### Crystals that contain nickel compared by Fermi velocity and net spin moment per atom

The table lists the Fermi velocity and net spin moment per atom of 6 crystals that contain nickel, calculated with PBE in FLEUR. Before these calculations, the structures were relaxed with PBEsol.

| crystal | mean Fermi velocity (×10⁵ m/s) | net moment per atom (μB) |
|---|---|---|
| Co2NiSi (Heusler) | 2.26 | 0.5 |
| NiCuIr (P3m1) | 2.83 | 0.2 |
| Ni2Pt (P-3m1) | 2.94 | 0.6 |
| CoNiRu (I4mm) | 3.01 | 0.4 |
| MnFeNiPt (P4mm) | 3.57 | 1.8 |
| Fe2NiPt (Cmmm) | 4.32 | 1.6 |

At 1.8 μB, the net spin moment per atom of MnFeNiPt is the largest in the table. That of NiCuIr, 0.2 μB, is the smallest. There is a general tendency for the net spin moment per atom to increase with the Fermi velocity.

The tendency does not hold for NiCuIr and Co2NiSi. Although NiCuIr has the higher Fermi velocity of the two (2.83 ×10⁵ m/s, 2.26 ×10⁵ m/s), its net spin moment per atom of 0.2 μB is smaller than the 0.5 μB of Co2NiSi. The mean net spin moment per atom is 1.3 μB over the 3 crystals that contain platinum and 0.4 μB over the remainder.